# Crystals that contain germanium, calculated formation energy and minimum direct gap

The table lists the formation energy and minimum direct gap of 9 crystals that contain germanium, calculated with PBE in VASP 6.6.1.

```
crystal    structure  formation energy (eV/atom)  minimum direct gap (eV)
Ge2SnN4         Imma                       0.202                     0.48
SiGeSnTe6         Cc                      -0.018                     0.47
TlGeI3        P2_1/m                      -0.556                     2.08
ZnGeSn2O4         Cm                      -1.204                     1.81
NbGeAsO6        P312                      -1.655                     0.93
Si2GePbO8         Pm                      -1.763                     0.73
SiGeO4         P-3m1                      -2.114                     3.66
Sc2GeSnO7         Cm                      -2.463                     3.47
Zr2HfGeO8        I-4                      -3.024                     4.25
```

As a rule, the minimum direct gap is smaller where the formation energy is higher. TlGeI3 is an exception: its formation energy is higher than that of Si2GePbO8 (-0.556 eV/atom against -1.763 eV/atom), yet its minimum direct gap is larger (2.08 eV against 0.73 eV). The highest formation energy belongs to Ge2SnN4 (0.202 eV/atom), the lowest formation energy to Zr2HfGeO8 (-3.024 eV/atom). The 6 crystals that contain oxygen have a mean formation energy of -2.037 eV/atom, the others one of -0.124 eV/atom.